I ran MS2 calculations in VASP for 11 films with (100) faces, and the table collects the resulting minimum direct gap, electron affinity and ionisation energy. The structures themselves come from an earlier relaxation with r2SCAN.

| crystal | crystal structure | film | minimum direct gap (eV) | electron affinity (eV) | ionisation energy (eV) |
|---|---|---|---|---|---|
| PbO2(100) | rutile | 12.5 Å | 0.40 | 7.421 | 7.71 |
| MgSb2O6(100) | P4_2/mnm | 9.5 Å | 2.17 | 6.266 | 8.43 |
| HfSnO4(100) | Cmmm | 6.8 Å | 2.11 | 5.764 | 7.82 |
| HfSi4C5(100) | I-4 | 10.6 Å | 0.33 | 4.890 | 5.07 |
| BiPO4(100) | Cmcm | 10.5 Å | 3.54 | 4.067 | 7.47 |
| Zn2CdSeS2(100) | I-4m2 | 9.9 Å | 2.05 | 3.867 | 5.92 |
| ZrO2(100) | P4_2/mnm | 9.7 Å | 4.25 | 3.401 | 7.65 |
| YSc4N5(100) | I4/m | 14.4 Å | 0.93 | 2.977 | 3.53 |
| Al2O3(100) | C2/m | 5.8 Å | 4.81 | 2.361 | 7.12 |
| SiO2(100) | P4_12_12 | 7.6 Å | 6.13 | 1.956 | 8.09 |
| CaSO4(100) | Cmcm | 10.5 Å | 6.21 | 1.512 | 7.61 |

Crystals with a larger minimum direct gap mostly turn out to have a smaller electron affinity. The rule does not hold for MgSb2O6(100) compared with YSc4N5(100). Its minimum direct gap is larger (2.17 eV versus 0.93 eV), but its electron affinity is larger (6.266 eV versus 2.977 eV). The largest electron affinity in the table belongs to PbO2(100), at 7.421 eV, and the smallest to CaSO4(100), at 1.512 eV.